**Table of mean nearest-neighbour distance and density for crystals that contain germanium**

The workflow computed mean nearest-neighbour distance and density for 11 crystals that contain germanium. It used PET-OMat-S as the method and UPET as the program. The results are collected in the following table. The mean atomic mass is not a calculated result. It follows directly from the chemical formula. Calculations of this kind do not establish that a crystal can be made. Some of the crystals here exist only on paper.

| crystal | structure | mean atomic mass (u) | mean nearest-neighbour distance (Å) | density (g/cm³) |
|---|---|---|---|---|
| Si4Ge | Cm | 37.0 | 2.3746 | 2.928 |
| Si8Ge3Sn2C3 | P3m1 | 44.8 | 2.1952 | 3.983 |
| Si4GeSn3 | Fmm2 | 67.6 | 2.5070 | 4.298 |
| Ti3VSi3Ge | Pm | 43.9 | 2.4891 | 4.924 |
| Si3Ge4Pb | P3m1 | 72.7 | 2.4698 | 4.947 |
| Ge5Sn3 | Amm2 | 89.9 | 2.5955 | 5.223 |
| Ge4Te2SeS | Pmm2 | 82.1 | 2.7043 | 5.366 |
| ZrNiGe2 | Pmn2_1 | 73.8 | 2.5015 | 7.397 |
| Pd2SiGe | P4/mmm | 78.4 | 2.6487 | 8.465 |
| PdMoGe | P-62m | 91.7 | 2.5232 | 9.852 |
| Pt4Si3Ge | Cmc2_1 | 117.2 | 2.4426 | 12.393 |

As a rule, the density is higher in crystals whose mean atomic mass is higher. The tendency does not hold for every pair. For Ge5Sn3, the mean atomic mass is higher than for ZrNiGe2 (89.9 u and 73.8 u), but the density is lower (5.223 g/cm³ and 7.397 g/cm³). The volume per atom of Ge5Sn3 is 28.59 Å³. For ZrNiGe2 it is 16.57 Å³. This difference makes Ge5Sn3 the less dense crystal, even though its atoms are heavier. Of all crystals in the table, Pt4Si3Ge has the highest density, with 12.393 g/cm³. Si4Ge has the lowest, with 2.928 g/cm³.